# Point defects in crystals that contain ruthenium: calculated distance to the site's neighbours and change in volume per atom

Calculations with SevenNet-l3i5 in SevenNet were carried out for 15 point defects in crystals that contain ruthenium, and the resulting distance to the site's neighbours and change in volume per atom are collected below.

```
crystal      crystal structure                                              defect  mean distance to neighbours (Å)  change in volume (%)
NbRuO4                    Cmmm                           N-doped, cell of 24 atoms                           1.9784                  0.11
BaRuO3                    R-3m                           S-doped, cell of 30 atoms                           2.3671                  2.33
SrRuO3                    Imma                           F-doped, cell of 30 atoms                           2.1839                  0.78
RhRu7                    P-6m2                                            3.57% Mn                           2.6796                 -0.38
Ir3RuO8                   Cmmm                                             12.5% F                           2.0995                  1.22
Ru                         hcp                                            2.78% Au                           2.7702                  0.97
Ta6NbCu2Ru5                 Pm                          Mn-doped, cell of 28 atoms                           2.8611                 -1.00
LaRu3Si2                P6/mmm                                              25% Ga                           2.5334                  1.09
ThRu2B2                   Fddd                                            12.5% Fe                           2.0167                 -1.75
Al5Rh2Ru3                 C2/m                                              20% Sn                           2.6678                  5.65
Ba3ZrRu2O9            P6_3/mmc                          Pb-doped, cell of 30 atoms                           2.9451                 -0.54
RhRu3                    P-6m2  8.33% Au, −0.5% biaxial strain in the (0001) plane                           2.7344                  1.71
RuMoN2                P6_3/mmc                                            12.5% Sn                           2.2208                  1.17
Pt3Ru5                    Pmm2                                            8.33% Au                           2.7733                  0.43
Co3RuSi3Ge                  R3                          Pt-doped, cell of 32 atoms                           2.6487                  0.65
```

No consistent tendency linking the change in volume per atom to the distance to the site's neighbours is observed in the table.